Calculated mean nearest-neighbour distance and density for crystals that contain titanium

We start from a table of 9 crystals that contain titanium. The columns give the mean nearest-neighbour distance and density, which were obtained from PET-MAD-S 1.6 calculations run in UPET 0.3.1. The mean atomic mass is not a result of the calculations. It follows directly from the chemical formula.

```
crystal      structure  mean atomic mass (u)  mean nearest-neighbour distance (Å)  density (g/cm³)
ZrTiO4            C2/m                 33.85                                 1.91             4.21
TiV2Si6           C222                 35.36                                 2.48             4.58
ZrTiS4            R-3m                 44.56                                 2.50             4.09
ZrHfTi2Si8          Cm                 49.18                                 2.52             5.35
TiMoSi2         Pmc2_1                 50.00                                 2.45             5.83
BaSrHfTiO6          Cm                 54.73                                 2.13             6.86
TiTaNb5N7         I4mm                 56.53                                 2.16             8.87
ZrTi2Zn2Sn2       Fmmm                 79.31                                 2.73             7.17
HfTi              C2/m                113.18                                 2.99             9.34
```

The highest density in the table belongs to HfTi (9.34 g/cm³). The lowest belongs to ZrTiS4 (4.09 g/cm³). Comparing the columns, crystals with a higher density mostly have a higher mean atomic mass as well. Compare ZrTiO4 and ZrTiS4. ZrTiO4 has the higher density, 4.21 g/cm³ against 4.09 g/cm³. But its mean atomic mass, 33.85 u, is lower than the 44.56 u of ZrTiS4. To get the density, divide the mean atomic mass (in u) by the volume per atom (in Å³) and multiply by 1.6605. The result is in g/cm³. If we pick out the 4 crystals that contain zirconium, their mean density is 5.21 g/cm³, compared with 7.10 g/cm³ for the remaining ones.